**The densities of crystals of space group P4/mmm**

In this section we turn to 13 crystals of space group P4/mmm, whose densities were calculated with optB86b-vdW using VASP and are set out in the table below. The mean atomic mass in the table is not a result of the calculations but follows directly from the chemical formula. It should be kept in mind that such calculations say nothing about whether every one of these crystals can be made. Some exist only on paper.

```
crystal    mean atomic mass (u)  density (g/cm³)
MgZr2IN3                   53.7            5.797
LiZnCu2                    49.9            6.665
Al2Ni3Cu                   48.9            6.996
SrNb2PbO6                  57.7            7.214
Ba2HfGeO6                  62.2            7.697
Ta2Al5Rh                   75.0            7.922
VWSi2Ge2                   72.7            8.533
Ni5GeAs                    63.0            8.637
NiCu                       61.1            9.177
TiTaNb2N4                  58.8            9.261
TaCrC2                     64.2           10.448
FeNiPt2                   126.2           15.546
MnFePt6                   160.2           17.984
```

The highest density in the table belongs to MnFePt6 and the lowest to MgZr2IN3, the two values being 17.984 g/cm³ and 5.797 g/cm³. A tendency can be seen between the two properties, in that a higher density usually comes with a higher mean atomic mass. A departure from this tendency is seen for TiTaNb2N4 and Ta2Al5Rh. Of the two, TiTaNb2N4 has the higher density, 9.261 g/cm³ compared with 7.922 g/cm³, whereas its mean atomic mass, 58.8 u, is lower than the 75.0 u of Ta2Al5Rh. Although the atoms of Ta2Al5Rh are heavier, Ta2Al5Rh is the less dense of the two, because those atoms take up more room: the volume per atom is 15.7 Å³ for Ta2Al5Rh against 10.5 Å³ for TiTaNb2N4. Since density is the mean atomic mass divided by the volume per atom, this larger volume accounts for the result entirely. The comparison of Al2Ni3Cu with MgZr2IN3 also runs against the trend. With a density of 6.996 g/cm³, Al2Ni3Cu exceeds the 5.797 g/cm³ of MgZr2IN3 and thus has the higher density, but its mean atomic mass (48.9 u) is lower than the value of 53.7 u obtained for MgZr2IN3. The comparison between MgZr2IN3 and Al2Ni3Cu shows that heavier atoms do not by themselves mean a higher density. Each atom in MgZr2IN3 occupies 15.4 Å³, in Al2Ni3Cu only 11.6 Å³, and since density is mean atomic mass divided by volume per atom, this larger volume makes MgZr2IN3 the less dense of the two.